Crystals that contain oxygen: calculated density, mean nearest-neighbour distance and formation energy

For 13 crystals that contain oxygen, the density, mean nearest-neighbour distance and formation energy listed here were calculated with SevenNet-l3i5, using SevenNet. Mean atomic masses are taken from the formula rather than from the calculations.

```
crystal,density (g/cm³),mean nearest-neighbour distance (Å),formation energy (eV/atom),mean atomic mass (u)
K2TaBiO6 (Fm-3m),6.657,2.19,-1.87,56
HfSiSn2O8 (P2/m),6.932,1.96,-2.26,48
HfTi3S7O (Amm2),3.986,2.26,-1.43,47
InAuO (P4/mmm),10.675,2.34,-0.01,109
ZnSi2O5 (Cmcm),4.231,1.74,-2.20,25
Li2SbAsO6 (R-3),4.622,1.93,-1.62,31
LaSc2BiO6 (P4/mmm),6.486,2.21,-2.69,53
LaLu2YO6 (Pm),7.955,2.24,-3.51,67
ZrHfNbAlO8 (I-4),6.574,1.91,-3.05,43
LaTa2TlO7 (P4/mmm),7.837,2.13,-2.76,74
HfGeO4 (Pc),8.130,1.89,-2.54,53
Sr2NbBiO6 (I4/m),6.223,2.17,-2.41,57
AlGaO3 (R-3c),5.053,1.86,-2.33,29
```

Where the mean atomic mass is higher, the mean nearest-neighbour distance is usually larger too. An exception appears with LaTa2TlO7 and HfTi3S7O. Although LaTa2TlO7 has the higher mean atomic mass (74 u against 47 u), its mean nearest-neighbour distance of 2.13 Å is smaller than the 2.26 Å of HfTi3S7O. At the top of the range in mean nearest-neighbour distance stands InAuO with 2.34 Å, while ZnSi2O5, with 1.74 Å, sits at the bottom.